### Poisson's ratio, elastic constant C13, longitudinal speed of sound and shear modulus in crystals of three elements

The table lists the Poisson's ratio, elastic constant C13, longitudinal speed of sound and shear modulus of 9 crystals of three elements. All values were calculated with PW91 in SIESTA.

| crystal | structure | Poisson's ratio | C13 (GPa) | longitudinal speed of sound (km/s) | shear modulus (GPa) |
|---|---|---|---|---|---|
| TlBiTe2 | R-3m | 0.26 | 21.9 | 2.64 | 17.5 |
| KCaI3 | P4/mbm | 0.30 | 8.9 | 2.79 | 7.6 |
| HgCdTe2 | P3m1 | 0.34 | 25.3 | 2.93 | 13.5 |
| LaZnPt2 | P4/mmm | 0.39 | 102.5 | 3.43 | 27.0 |
| Y2InN3 | P-3m1 | 0.27 | 77.1 | 6.42 | 85.5 |
| MgSiP2 | I-42d | 0.29 | 58.0 | 7.19 | 33.1 |
| Sc2InN3 | I4/mmm | 0.23 | 116.9 | 7.88 | 123.4 |
| Sc2AlN3 | P-3m1 | 0.21 | 81.4 | 9.77 | 145.4 |
| MgSiN2 | I-42d | 0.26 | 143.7 | 9.80 | 94.2 |

The longitudinal speed of sound and the elastic constant C13 tend to rise together. A higher longitudinal speed of sound usually goes with a higher elastic constant C13. MgSiP2 and LaZnPt2 go against this trend. MgSiP2 has the higher longitudinal speed of sound of the two, 7.19 km/s against 3.43 km/s. Yet its elastic constant C13 is lower: 58.0 GPa against 102.5 GPa. In this table, the elastic constant C13 of MgSiN2 is the highest, at 143.7 GPa. That of KCaI3 is the lowest, at 8.9 GPa. A mean elastic constant C13 of 104.8 GPa holds for the 4 crystals that contain nitrogen. The other crystals have a mean elastic constant C13 of 43.3 GPa. Sc2AlN3 and MgSiN2 have nearly the same longitudinal speed of sound, 9.77 km/s and 9.80 km/s. Their elastic constant C13 differs clearly: 81.4 GPa against 143.7 GPa.